# Table of density and maximum atomic spin moment for crystals of space group C2/m that contain selenium

I calculated the density and maximum atomic spin moment of 8 crystals of space group C2/m that contain selenium with PBE, using VASP, and the values are collected in the table below.

```
crystal   density (g/cm³)  max. spin moment of an atom (μB)
Cr3Se4                5.6                              3.37
Mn2SeS                5.0                              4.15
NaCrSe2               4.6                              2.90
TaVSe5                4.6                              0.99
VCrSe2                6.0                              3.41
TiV2WSe8              6.6                              1.46
FeCo2Se4              7.0                              2.14
MnSbSe2I              5.5                              4.32
```

The maximum atomic spin moment ranges from 0.99 μB for TaVSe5 up to 4.32 μB for MnSbSe2I. As far as I can tell, knowing the density of a crystal in this set tells you little about its maximum atomic spin moment. For the 3 crystals that contain vanadium I get a mean maximum atomic spin moment of 1.95 μB, against 3.38 μB for all the others.